### Volume per atom and lattice parameter c of crystals of space group P4/mmm that contain carbon

Below are 9 crystals of space group P4/mmm that contain carbon with their volume per atom and lattice parameter c. All values were calculated in VASP at the TPSS level.

| crystal | volume per atom (Å³) | c (Å) |
|---|---|---|
| ZrHfC2 | 12.77 | 4.676 |
| ZrTaC2 | 12.01 | 4.570 |
| HfTaC2 | 11.76 | 4.540 |
| TaNbC2 | 11.32 | 4.492 |
| HfAlC2 | 11.50 | 4.474 |
| ZrAlC2 | 11.77 | 4.468 |
| NbAlC2 | 10.60 | 4.411 |
| TiTaC2 | 10.71 | 4.403 |
| TiTaCN | 10.43 | 4.382 |

The largest volume per atom in the table is that of ZrHfC2 (12.77 Å³), the smallest that of TiTaCN (10.43 Å³). In crystals whose lattice parameter c is larger, the volume per atom is mostly larger. Against the trend, TaNbC2 has a volume per atom of 11.32 Å³, smaller than the 11.77 Å³ of ZrAlC2, even though its lattice parameter c of 4.492 Å is larger than the 4.468 Å of ZrAlC2. In the series TiTaC2 10.71 Å³, ZrTaC2 12.01 Å³, HfTaC2 11.76 Å³, where a single element is exchanged down its group, the volume per atom does not move consistently either way.